## Calculated band gaps of crystals of space group Pmm2 that contain oxygen

For 14 crystals of space group Pmm2 that contain oxygen, the band gaps were calculated with r2SCAN. The calculations were run in VASP, and the results are collected in the table below. The crystal structures had been relaxed with PBE before these calculations. The column of mean atomic masses is derived from the formula, not from the calculations.

<table>
<tr><th>crystal</th><th>mean atomic mass (u)</th><th>band gap (eV)</th></tr>
<tr><td>Ba2NbFeO6</td><td>52</td><td>0.00</td></tr>
<tr><td>KZr2BiO6</td><td>53</td><td>3.71</td></tr>
<tr><td>Mg3Mn2Cd3O8</td><td>41</td><td>0.00</td></tr>
<tr><td>Zn6B2C3O3</td><td>36</td><td>0.00</td></tr>
<tr><td>HfTiSn2O6</td><td>56</td><td>1.85</td></tr>
<tr><td>ZrNbPb2O6</td><td>69</td><td>0.00</td></tr>
<tr><td>KLaTi2O6</td><td>37</td><td>2.50</td></tr>
<tr><td>Zr3HfO8</td><td>48</td><td>4.67</td></tr>
<tr><td>KHf2BiO6</td><td>70</td><td>3.59</td></tr>
<tr><td>TiGe2SnO6</td><td>41</td><td>2.01</td></tr>
<tr><td>KTi2BiO6</td><td>44</td><td>3.08</td></tr>
<tr><td>W3MoO12</td><td>52</td><td>0.56</td></tr>
<tr><td>Cd6B2C3O3</td><td>56</td><td>0.00</td></tr>
<tr><td>BaZr2PbO6</td><td>62</td><td>3.82</td></tr>
</table>

Knowing the mean atomic mass of a crystal in this table says little about its band gap. In the sequence KTi2BiO6 3.08 eV, KZr2BiO6 3.71 eV, KHf2BiO6 3.59 eV, the band gap does not change monotonically.